This memo reports the electron affinity, ionisation energy and band gap of 6 sheets that contain tin. All values were calculated with PBE+rVV10L using VASP. All crystal structures had been relaxed with PBE+D3(BJ) before the present calculations were made.

```
crystal           form  electron affinity (eV)  ionisation energy (eV)  band gap (eV)
SnO           3 layers                     3.9                   4.356            0.5
PtSnSe4   single layer                     4.7                   5.455            0.8
SnSe2         2 layers                     5.3                   5.956            0.6
Sn3Se4S2      2 layers                     5.3                   6.018            0.7
SnSeS         2 layers                     5.3                   6.069            0.8
SnO2          2 layers                     6.1                   8.315            2.2
```

A tendency is apparent: where the electron affinity is larger, the ionisation energy is usually higher as well. Of the crystals in the table, SnO2 has the highest ionisation energy, at 8.315 eV, and SnO has the lowest, at 4.356 eV.